For 10 crystals of space group P4/m, we calculated the longitudinal speed of sound, lattice parameter c and Young's modulus with MACE-MPA-0 as implemented in MACE 0.3.16.

| crystal | longitudinal speed of sound (km/s) | c (Å) | Young's modulus (GPa) |
|---|---|---|---|
| Li2BiSbO6 | 5.848 | 4.069 | 150.2 |
| Sr2ZrPbO6 | 5.839 | 4.287 | 173.4 |
| Sr2NbSnO6 | 6.122 | 4.156 | 177.4 |
| Sr2ZrSnO6 | 6.654 | 4.204 | 208.8 |
| Sr2HfSnO6 | 6.220 | 4.167 | 222.9 |
| Sr2ZrHfO6 | 6.568 | 4.202 | 230.3 |
| Na2TaNbO6 | 6.905 | 4.005 | 240.6 |
| LaNdB4C4 | 7.751 | 3.885 | 259.1 |
| Li2TaAsO6 | 7.193 | 3.877 | 260.7 |
| Sc8AlInN10 | 9.148 | 4.504 | 351.7 |

In most cases, the crystals with the higher longitudinal speed of sound also have the higher Young's modulus. Li2BiSbO6 and Sr2ZrPbO6 run against this tendency. Li2BiSbO6 has the higher longitudinal speed of sound of the two (5.848 km/s against 5.839 km/s), yet its Young's modulus is lower (150.2 GPa against 173.4 GPa).